Crystals of space group Cc, calculated density and volume per atom

The table lists density and volume per atom for 10 crystals of space group Cc, calculated with SevenNet-l3i5 in SevenNet 0.13.0. The mean atomic mass is fixed by the formula and is not a result of the runs.

```
crystal   mean atomic mass (u)  density (g/cm³)  volume per atom (Å³)
Ba2SO                     80.7             4.50                  29.8
Al3GaSb4                  79.7             4.39                  30.1
Cu2GeSe3                  72.8             5.43                  22.3
HfGeN2O                   59.0             5.57                  17.6
HfSiN2O                   50.1             5.43                  15.3
Ga3P2N                    47.5             4.56                  17.3
ZrSiN2O                   32.7             3.44                  15.7
GaAl3N4                   25.8             3.94                  10.9
TiSiN2O                   24.0             2.76                  14.4
SiO2                      20.0             2.10                  15.8
```

Of all entries, Al3GaSb4 has the largest volume per atom, 30.1 Å³, and GaAl3N4 the smallest volume per atom, 10.9 Å³. Volume per atom tends to be larger where mean atomic mass is higher. One exception: the mean atomic mass of HfSiN2O is higher than that of SiO2, 50.1 u against 20.0 u, yet its volume per atom, 15.3 Å³, is smaller than 15.8 Å³.